Computed minimum optical phonon frequency and mean nearest-neighbour distance for crystals that contain nitrogen

Below are 13 crystals that contain nitrogen. The minimum optical phonon frequency and mean nearest-neighbour distance shown for them are PBEsol results from VASP 6.6.1.

<table>
<tr><th>crystal</th><th>structure</th><th>min. optical phonon at Γ (cm⁻¹)</th><th>mean nearest-neighbour distance (Å)</th></tr>
<tr><td>Nb2VCN2</td><td>I4/mmm</td><td>125.03</td><td>2.10</td></tr>
<tr><td>Al2Ga2SbN3</td><td>Pm</td><td>74.89</td><td>2.01</td></tr>
<tr><td>AlGaIn4N6</td><td>P3m1</td><td>51.09</td><td>2.03</td></tr>
<tr><td>YAl3N4</td><td>Pm-3m</td><td>-186.94</td><td>2.18</td></tr>
<tr><td>TaMo2SbN2</td><td>P4mm</td><td>53.43</td><td>2.25</td></tr>
<tr><td>Mg2SiSnN4</td><td>I-4</td><td>225.72</td><td>1.88</td></tr>
<tr><td>AlInSbN</td><td>P-4m2</td><td>23.53</td><td>2.23</td></tr>
<tr><td>GaInB2N4</td><td>Cm</td><td>111.44</td><td>1.70</td></tr>
<tr><td>YScAlN3</td><td>I4mm</td><td>-199.48</td><td>2.06</td></tr>
<tr><td>GaInSbN</td><td>P4/mmm</td><td>-343.23</td><td>2.58</td></tr>
<tr><td>AlB2N3</td><td>P-4m2</td><td>189.23</td><td>1.66</td></tr>
<tr><td>Ga4PN3</td><td>Amm2</td><td>92.42</td><td>2.01</td></tr>
<tr><td>Al4InN5</td><td>R3m</td><td>78.67</td><td>1.91</td></tr>
</table>

Put the mean nearest-neighbour distance next to the minimum optical phonon frequency. Where the mean nearest-neighbour distance is larger, the minimum optical phonon frequency is mostly lower. Compare TaMo2SbN2 with YScAlN3. The mean nearest-neighbour distance is 2.25 Å for TaMo2SbN2 and 2.06 Å for YScAlN3. The minimum optical phonon frequency is 53.43 cm⁻¹ for TaMo2SbN2 and -199.48 cm⁻¹ for YScAlN3. So here the trend breaks, since the minimum optical phonon frequency of TaMo2SbN2 is higher. One more exception involves Nb2VCN2 and Al2Ga2SbN3. On mean nearest-neighbour distance, Nb2VCN2 is ahead with the larger value: 2.10 Å against 2.01 Å. On minimum optical phonon frequency, though, Nb2VCN2 comes out higher: 125.03 cm⁻¹ against 74.89 cm⁻¹. AlGaIn4N6 and YScAlN3 almost match in mean nearest-neighbour distance: 2.03 Å against 2.06 Å. In minimum optical phonon frequency they differ clearly: 51.09 cm⁻¹ against -199.48 cm⁻¹. The table lists the phonon frequencies. Any negative value in it is really an imaginary frequency. Where one shows up, the structure is not stable in this form.